# Volume per atom, density and density of states near the Fermi level of crystals of the CsCl type that contain silicon: calculated values

The table lists the volume per atom, density and density of states near the Fermi level of 7 crystals of the CsCl type that contain silicon, calculated with r2SCAN in the unnamed plane-wave code.

```json
[
  {"crystal": "TaSi", "volume per atom (Å³)": 15.395, "density (g/cm³)": 11.3, "DOS within 0.2 eV of the Fermi level (states/eV per atom)": 0.7},
  {"crystal": "SiSn", "volume per atom (Å³)": 20.979, "density (g/cm³)": 5.8, "DOS within 0.2 eV of the Fermi level (states/eV per atom)": 0.5},
  {"crystal": "FeSi", "volume per atom (Å³)": 10.139, "density (g/cm³)": 6.9, "DOS within 0.2 eV of the Fermi level (states/eV per atom)": 0.3},
  {"crystal": "OsSi", "volume per atom (Å³)": 12.650, "density (g/cm³)": 14.3, "DOS within 0.2 eV of the Fermi level (states/eV per atom)": 0.1},
  {"crystal": "ThSi", "volume per atom (Å³)": 24.066, "density (g/cm³)": 9.0, "DOS within 0.2 eV of the Fermi level (states/eV per atom)": 1.3},
  {"crystal": "WSi", "volume per atom (Å³)": 13.995, "density (g/cm³)": 12.6, "DOS within 0.2 eV of the Fermi level (states/eV per atom)": 1.1},
  {"crystal": "NiSi", "volume per atom (Å³)": 10.966, "density (g/cm³)": 6.6, "DOS within 0.2 eV of the Fermi level (states/eV per atom)": 0.2}
]
```

The volume per atom ranges from 10.139 Å³ for FeSi to 24.066 Å³ for ThSi. The density of states near the Fermi level and the volume per atom tend to rise together. Where the density of states near the Fermi level is higher, the volume per atom is mostly larger. The tendency does not hold for FeSi and OsSi. Although FeSi has the higher density of states near the Fermi level, 0.3 states/eV per atom against 0.1 states/eV per atom, its volume per atom of 10.139 Å³ is smaller than the 12.650 Å³ of OsSi.